The following table gathers the mean nearest-neighbour distance, band gap, energy above the bulk and layer spacing of 14 sheets that contain chlorine. All values come from calculations with rev-vdW-DF2, carried out in VASP.

```
crystal,form,mean nearest-neighbour distance (Å),band gap (eV),energy above the bulk (J/m²),layer spacing (Å)
In2SbCl,3 layers,2.879,0.00,-0.38,6.157
MnInPCl,2 layers,2.552,0.00,0.39,8.562
Fe2AsCl,4 layers,2.425,0.00,0.37,6.040
FeClO,2 layers,2.049,0.00,0.23,7.828
VCrCl2O2,3 layers,2.089,0.00,0.22,7.782
VCl3,2 layers,2.368,0.00,0.24,5.767
VCrCl6,2 layers,2.348,0.00,0.23,5.731
Mn2As3P2Cl3,2 layers,2.409,0.00,0.50,5.430
CuCl2,2 layers,2.286,0.00,0.22,5.722
CdCoCl4,2 layers,2.479,0.37,0.22,5.761
Ni3BrCl5,2 layers,2.399,0.57,0.24,5.817
NiCl2O8,2 layers,1.512,1.45,0.14,7.353
CdCl2,3 layers,2.656,3.51,0.20,5.881
BeCl2,3 layers,2.259,5.84,0.27,5.720
```

For these crystals, knowing the layer spacing tells us little about the energy above the bulk, since the two are not clearly related here. A similar layer spacing does not guarantee a similar energy above the bulk. For In2SbCl and Fe2AsCl the layer spacing is 6.157 Å and 6.040 Å, but the energy above the bulk is −0.38 J/m² and 0.37 J/m². In the table, Mn2As3P2Cl3 has the highest energy above the bulk and In2SbCl the lowest, with values of 0.50 J/m² and −0.38 J/m² respectively.